**On the net spin moment per atom, volume per atom and band gap on the k-point mesh of crystals that contain oxygen**

Calculations with PBE+U in VASP gave the net spin moment per atom, volume per atom and band gap on the k-point mesh of 18 crystals that contain oxygen, which are collected in the table below. A gap below 0.1 eV counts as zero.

```
crystal               net moment per atom (μB)  volume per atom (Å³)  gap on the k-point mesh (eV)
Sr2FeGe2O7 (P-42_1m)                      0.00                  15.7                          1.83
Sc2FeNiO6 (P2_1/c)                        0.00                  10.4                          0.51
Sr4TiCr2O10 (Imm2)                        0.23                  12.6                          0.73
V3CrCdO10 (C2/m)                          0.20                  15.5                          1.45
Sr3V4O9 (C2)                              0.50                  12.9                          1.56
Na4Li2Mn3O6 (C2/c)                        0.00                  12.7                          1.15
Li4NiBiO6 (C2/c)                          0.08                   9.9                          0.77
Li2CoS2O8 (P2_1/c)                        0.00                  12.0                          3.19
Rb2Nb4Co2O13 (C2/m)                       0.29                  14.8                          1.95
Ba3CoPtO6 (C2/c)                          0.27                  15.7                          2.27
MnS2O6 (P2_1/c)                           0.00                  15.0                          0.58
Mn2OF5 (Pc)                               0.88                  12.7                          0.00
SrCr2BiO6 (R3)                            0.50                  12.3                          0.00
Rb3V2O2F7 (C2/c)                          0.14                  17.6                          2.89
Na2Co2SeO6 (C2/m)                         0.00                  11.7                          1.28
Ca3TiNiO6 (R-3c)                          0.18                  12.2                          3.20
V2FeCu3O6 (C2/m)                          0.00                  11.9                          1.19
Li3Mn4CoO8 (C2/m)                         0.25                   9.7                          0.00
```

The 3 crystals that contain iron had a mean net spin moment per atom of 0.00 μB, compared with 0.23 μB for the others. Across these crystals, the volume per atom varied without any evident pattern with respect to the net spin moment per atom.